Crystals of four elements compared by longitudinal speed of sound and Debye temperature

For 6 crystals of four elements, the longitudinal speed of sound and Debye temperature below were calculated with PET-OMAD-S in UPET.

| crystal | longitudinal speed of sound (km/s) | elastic Debye temperature (K) |
|---|---|---|
| HfTiNbC3 (I4mm) | 7.33 | 643 |
| Li4AlAgSn2 (C2/m) | 3.64 | 248 |
| HfTiTa2Si8 (Pm) | 5.82 | 446 |
| Na3YIn2S6 (C2/m) | 4.78 | 329 |
| Al4Bi2SbAs (P-42m) | 3.95 | 236 |
| AlGaCu2Se4 (I-4) | 4.47 | 272 |

Debye temperature and longitudinal speed of sound mostly rise together here. Compare Li4AlAgSn2 and Al4Bi2SbAs: the Debye temperature is 248 K against 236 K, the longitudinal speed of sound 3.64 km/s against 3.95 km/s, so Li4AlAgSn2 combines a higher Debye temperature with a longitudinal speed of sound that is lower. HfTiNbC3 has the highest longitudinal speed of sound in the table (7.33 km/s), and Li4AlAgSn2 has the lowest (3.64 km/s).